In this round I calculated maximum gap near the Fermi level and outward shift of the neighbours for 7 point defects in crystals that contain nickel using the unnamed code with r2SCAN, and I list the values here.

| crystal | crystal structure | defect | max. gap near the Fermi level (eV) | mean outward shift of neighbours (Å) |
|---|---|---|---|---|
| MnNiF6 | R-3 | Mn-on-Ni antisite, cell of 32 atoms | 0.55 | -0.01 |
| MnNiHO3 | Cmc2_1 | Mn vacancy, cell of 23 atoms | 0.60 | 0.14 |
| Li2NiO2 | Immm | O vacancy, cell of 44 atoms | 1.07 | 0.04 |
| NiSbO3 | R3 | Sb vacancy (site 2 of 2), cell of 39 atoms | 1.31 | 0.00 |
| NiWO4 | P2/c | Ni vacancy, cell of 23 atoms | 1.37 | 0.12 |
| Mg6NiO8 | Fm-3m | O vacancy (6-fold site), cell of 59 atoms | 1.51 | 0.15 |
| KNiF3 | cubic perovskite | Ni vacancy, cell of 39 atoms | 1.78 | 0.19 |

- Among these results, the Mn-on-Ni antisite in MnNiF6 has the smallest outward shift of the neighbours (-0.01 Å) and the Ni vacancy in KNiF3 the largest outward shift of the neighbours (0.19 Å).
- I see a general tendency for a larger maximum gap near the Fermi level to go with a larger outward shift of the neighbours.
- The trend does not hold for the Sb vacancy in NiSbO3 and the Mn vacancy in MnNiHO3. Although the maximum gap near the Fermi level of the Sb vacancy in NiSbO3 is larger (1.31 eV compared with 0.60 eV), its outward shift of the neighbours of 0.00 Å is smaller than the 0.14 Å of the Mn vacancy in MnNiHO3.